The table lists the density of states near the Fermi level and work function of 6 films with (311) faces, calculated with LDA in VASP. All structures had been relaxed with r2SCAN prior to the calculations reported here.

```
crystal	crystal structure	film	DOS within 0.2 eV of the Fermi level (states/eV per atom)	work function (eV)
NiSi2(311)	fluorite	19.5 Å	0.3	5.087
Al2Pt(311)	antifluorite	14.2 Å	0.4	4.584
Ni3Si(311)	Cu3Au type	7.3 Å	0.9	4.995
Ir(311)	fcc	13.9 Å	1.1	5.612
Pt(311)	fcc	5.9 Å	1.2	6.280
Ta(311)	bcc	6.4 Å	1.3	4.165
```

Among the crystals listed, Pt(311) has the largest work function, at 6.280 eV, and Ta(311) the smallest work function, at 4.165 eV. The table shows no clear relation between the work function and the density of states near the Fermi level.